## Density of states near the Fermi level and maximum atomic spin moment of crystals of space group P4/mmm

This table reports the density of states near the Fermi level and maximum atomic spin moment of 19 crystals of space group P4/mmm, calculated with PBEsol using ABINIT. The mean atomic mass is not a calculated result but follows directly from the chemical formula.

\begin{tabular}{lrrr}
\hline
crystal & DOS within 0.2 eV of the Fermi level (states/eV per atom) & mean atomic mass (u) & max. spin moment of an atom (μB) \\
\hline
SrFeSiO2 & 0.508 & 41 & 2.464 \\
TiAlCo2 & 0.641 & 48 & 0.388 \\
FePd & 0.630 & 81 & 2.882 \\
ZrCrN2 & 0.351 & 43 & 2.574 \\
VPb2BiO6 & 0.202 & 77 & 0.897 \\
TiAgPt2 & 1.060 & 136 & 0.468 \\
CrMoN2 & 0.731 & 44 & 2.262 \\
CaFeO2 & 0.452 & 32 & 2.563 \\
Mn2GaNiN & 0.560 & 50 & 1.612 \\
FePd6Pt & 1.142 & 111 & 3.247 \\
Mn4Al5Ni & 0.493 & 41 & 2.159 \\
CaCoO2 & 0.737 & 33 & 1.558 \\
SrFeCO2 & 0.336 & 37 & 2.076 \\
SrFeNO2 & 0.400 & 38 & 2.051 \\
FeNi & 0.612 & 57 & 2.584 \\
TiCrN2 & 0.358 & 32 & 2.224 \\
Mn4Al5Co & 0.460 & 41 & 2.167 \\
HfCrN2 & 0.332 & 65 & 2.550 \\
Sr2NbRuO6 & 0.274 & 47 & 0.724 \\
\hline
\end{tabular}

For these entries, knowing the density of states near the Fermi level does not allow the maximum atomic spin moment to be judged in any clear way. Despite nearly equal density of states near the Fermi level (0.641 states/eV per atom for TiAlCo2, 0.630 states/eV per atom for FePd), these two crystals differ clearly in maximum atomic spin moment (0.388 μB and 2.882 μB).

Whether each of these crystals can actually be made is not shown by such calculations. Some are known only on paper.